# Calculated elastic constant C33 and Debye temperature of crystals of space group P-4m2

Listed below are the calculated elastic constant C33 and Debye temperature of 12 crystals of space group P-4m2. All values come from PET-OMat-S calculations carried out in UPET.

| crystal | C33 (GPa) | elastic Debye temperature (K) |
|---|---|---|
| Co2Ni3Cu3 | 240 | 424.65 |
| Y2AlInN4 | 106 | 400.80 |
| HfGe2Sn | 72 | 112.76 |
| Ge2SnPb | 60 | 199.46 |
| Li2CrTe2 | 32 | 145.02 |
| Ti3V3Tl2C2 | 245 | 347.86 |
| GaAlSb2 | 75 | 266.75 |
| GeSn4C3 | 116 | 322.80 |
| HfVRu2O8 | 191 | 376.80 |
| ScIn5N6 | 163 | 386.77 |
| AlAgTe2 | 59 | 185.23 |
| FeCoNi3Pt3 | 265 | 349.32 |

Of all crystals listed, Co2Ni3Cu3 has the highest Debye temperature (424.65 K), while HfGe2Sn has the lowest (112.76 K). In most cases, the crystals with a higher Debye temperature are also those with a higher elastic constant C33. An exception is found in Y2AlInN4 and Ti3V3Tl2C2: although the Debye temperature of Y2AlInN4 is higher (400.80 K against 347.86 K), its elastic constant C33 is lower than that of Ti3V3Tl2C2 (106 GPa against 245 GPa). The 3 crystals that contain germanium have a mean Debye temperature of 211.67 K, while the others have a mean of 320.36 K.